## Computed formation energy, Fermi velocity, mean nearest-neighbour distance and density, crystals that contain cadmium

For 9 crystals that contain cadmium, formation energy, Fermi velocity, mean nearest-neighbour distance and density were calculated with PBEsol, using CP2K 2026.2. The results are collected below.

| crystal | structure | formation energy (eV/atom) | mean Fermi velocity (×10⁵ m/s) | mean nearest-neighbour distance (Å) | density (g/cm³) |
|---|---|---|---|---|---|
| InCd3 | Cu3Au type | 0.03 | 14.435 | 3.16 | 8.39 |
| LiCdAuSn | F-43m | -0.25 | 10.131 | 2.92 | 9.38 |
| ZrCdCu2 | Heusler | -0.20 | 5.679 | 2.74 | 8.67 |
| CdPbP2 | R3m | 0.11 | 4.033 | 2.58 | 5.75 |
| CdSiP2 | R3m | -0.03 | 3.645 | 2.30 | 3.83 |
| CdAgO2 | R-3m | -0.49 | 3.627 | 2.33 | 8.19 |
| TiCd | P4/nmm | -0.09 | 3.527 | 2.85 | 7.20 |
| TiCd | R-3m | 0.08 | 2.992 | 2.91 | 7.21 |
| NaCdO2 | R-3m | -0.98 | 1.175 | 2.31 | 5.34 |

Crystals with higher densities mostly have larger mean nearest-neighbour distances as well. The trend does not always hold. ZrCdCu2 has a higher density than TiCd (R-3m) (8.67 g/cm³ against 7.21 g/cm³), yet its mean nearest-neighbour distance is smaller: 2.74 Å compared with 2.91 Å. InCd3 has the largest mean nearest-neighbour distance in the table (3.16 Å), and CdSiP2 has the smallest mean nearest-neighbour distance (2.30 Å).